We calculate the mean nearest-neighbour distance and minimum direct gap of 17 sheets that contain iodine with rev-vdW-DF2, using VASP, and collect the values in the table below.

| crystal | form | mean nearest-neighbour distance (Å) | minimum direct gap (eV) |
|---|---|---|---|
| TiAsI | 2 layers | 2.63 | 0.25 |
| ZrI2 | single layer | 2.93 | 0.57 |
| SrPbPI | single layer | 2.99 | 1.12 |
| Ag2IBr | turned 180°, I over a hollow | 2.78 | 1.15 |
| YbGePI | single layer | 2.76 | 1.22 |
| In2IBr | 2 layers | 3.13 | 1.61 |
| InI | 2 layers | 3.24 | 1.77 |
| BiIO | 2 layers | 2.70 | 1.82 |
| LuTlPI | parallel, Tl over Lu | 2.86 | 1.93 |
| PbIBr | 4 layers | 3.12 | 2.03 |
| CdSnI3Br | 2 layers | 2.97 | 2.08 |
| Tl2ICl | single layer | 3.12 | 2.14 |
| GeIBr | turned 180°, I over Ge | 2.90 | 2.21 |
| TlI | 2 layers | 3.31 | 2.32 |
| CdI2 | 3 layers | 3.01 | 2.40 |
| GeI2 | single layer | 3.02 | 2.51 |
| Mg3ICl5 | 2 layers | 2.55 | 4.69 |

Of all entries, TlI reaches the largest mean nearest-neighbour distance (3.31 Å), while Mg3ICl5 shows the smallest (2.55 Å). We find no clear link between the mean nearest-neighbour distance and the minimum direct gap in this set.